Summary of gap between filled and empty levels, distance to the site's neighbours and maximum atomic spin moment for point defects in crystals that contain nitrogen

For 6 point defects in crystals that contain nitrogen, the gap between filled and empty levels, distance to the site's neighbours and maximum atomic spin moment were calculated with PBEsol in VASP. The results are given in the following table.

| crystal | crystal structure | defect | gap between filled and empty levels (eV) | mean distance to neighbours (Å) | max. spin moment of an atom (μB) |
|---|---|---|---|---|---|
| YSc3Al2N6 | Cm | 5.56% C | 0.076 | 2.2857 | 0.300 |
| Ga3AlN4 | Pm | Pb-doped, cell of 32 atoms | 0.000 | 2.2586 | 0.140 |
| Al3GaB2N6 | Cm | Pb-doped, cell of 36 atoms | 0.127 | 2.1917 | 0.195 |
| AlN | wurtzite | Sn-doped, cell of 48 atoms | 0.000 | 2.1537 | 0.175 |
| TiSiGe2N4O2 | P1 | 8.33% C | 0.947 | 1.9095 | 0.354 |
| SrSi6N8 | Imm2 | 12.5% C | 0.341 | 1.7900 | 0.327 |

The data indicate that maximum atomic spin moment and gap between filled and empty levels tend to increase together. A larger maximum atomic spin moment is mostly accompanied by a larger gap between filled and empty levels. The tendency is not followed by YSc3Al2N6 with 5.56% C and Pb-doped Al3GaB2N6. Here YSc3Al2N6 with 5.56% C has the larger maximum atomic spin moment, 0.300 μB compared with 0.195 μB, while its gap between filled and empty levels of 0.076 eV is smaller than the value of 0.127 eV for Pb-doped Al3GaB2N6.